### Calculated lattice parameter a and density of crystals of space group Im-3m that contain silver

This table gives the lattice parameter a and density of 8 crystals of space group Im-3m that contain silver. The figures were calculated, using PET-MAD-S 1.6 within UPET.

<table>
<tr><th>crystal</th><th>a (Å)</th><th>density (g/cm³)</th></tr>
<tr><td>NbAg7</td><td>6.550</td><td>10.0</td></tr>
<tr><td>Lu3ScAg4</td><td>7.006</td><td>9.7</td></tr>
<tr><td>Mg4AgAu3</td><td>6.557</td><td>9.4</td></tr>
<tr><td>ScCd3Ag4</td><td>6.729</td><td>8.9</td></tr>
<tr><td>ScZn3Ag4</td><td>6.455</td><td>8.3</td></tr>
<tr><td>Mg4Ag3Au</td><td>6.570</td><td>7.2</td></tr>
<tr><td>MgSc3Ag4</td><td>6.809</td><td>6.2</td></tr>
<tr><td>Mg3ScAg4</td><td>6.684</td><td>6.1</td></tr>
</table>

The density ranges from 6.1 g/cm³ for Mg3ScAg4 up to 10.0 g/cm³ for NbAg7. Sorting the crystals by density does not bring any clear order to the lattice parameter a. Averaged over the 4 crystals that contain magnesium, the density is 7.2 g/cm³. For the remaining crystals it is 9.2 g/cm³.